# Computed minimum direct gap and mean nearest-neighbour distance for crystals of two elements

For this table we took 11 crystals of two elements and ran PBE calculations in CP2K to get their minimum direct gap and mean nearest-neighbour distance.

| crystal | structure | minimum direct gap (eV) | mean nearest-neighbour distance (Å) |
|---|---|---|---|
| CaCl2 | rutile | 5.27 | 2.773 |
| BiF3 | Pnma | 4.54 | 2.359 |
| LaBr3 | P6_3/m | 3.58 | 3.118 |
| GeO2 | Pccn | 2.91 | 1.750 |
| K2S | antifluorite | 2.56 | 3.234 |
| BaSe | rock salt | 2.17 | 3.336 |
| In2O3 | R-3 | 0.93 | 2.159 |
| Bi2Se3 | Pnma | 0.89 | 2.817 |
| ZrS2 | Pbcn | 0.75 | 2.521 |
| Ca2Pb | antifluorite | 0.74 | 3.335 |
| HfGe | zinc blende | 0.17 | 2.642 |

Knowing the minimum direct gap of a crystal in this set told us little about its mean nearest-neighbour distance. With almost equal minimum direct gaps (0.75 eV for ZrS2, 0.74 eV for Ca2Pb), the two still differed clearly in mean nearest-neighbour distance, 2.521 Å against 3.335 Å. CaCl2 stood out with the largest minimum direct gap of the set, 5.27 eV, and HfGe with the smallest minimum direct gap, 0.17 eV.